This table covers 8 crystals of space group P4/mmm. For each crystal it gives the linear thermal expansion coefficient at 300 K, shear modulus and bulk modulus. The values come from calculations with PET-OMAD-S, run in UPET 0.3.1.

```
crystal    linear thermal expansion at 300 K (×10⁻⁶/K)  shear modulus (GPa)  bulk modulus (GPa)
MgCdO2                                            16.0                 70.1               149.2
SrCuO2                                            11.9                 65.6               119.5
VPt                                                7.9                155.5               254.3
TaCo2Rh                                            5.5                141.2               243.9
CaPbSe2                                           18.8                 26.1                47.8
Al3Co                                             17.0                 39.9               107.8
LaPbS2                                            17.1                 19.4                74.7
LuBi2ClO4                                         14.5                 46.3                71.7
```

- In most cases, the crystal with the larger linear thermal expansion coefficient at 300 K has the lower shear modulus.
- MgCdO2 and SrCuO2 form an exception. MgCdO2 has the larger linear thermal expansion coefficient at 300 K of the two, with 16.0 ×10⁻⁶/K against 11.9 ×10⁻⁶/K. Its shear modulus, however, is higher, with 70.1 GPa against 65.6 GPa.
- The largest linear thermal expansion coefficient at 300 K belongs to CaPbSe2. The smallest linear thermal expansion coefficient at 300 K belongs to TaCo2Rh.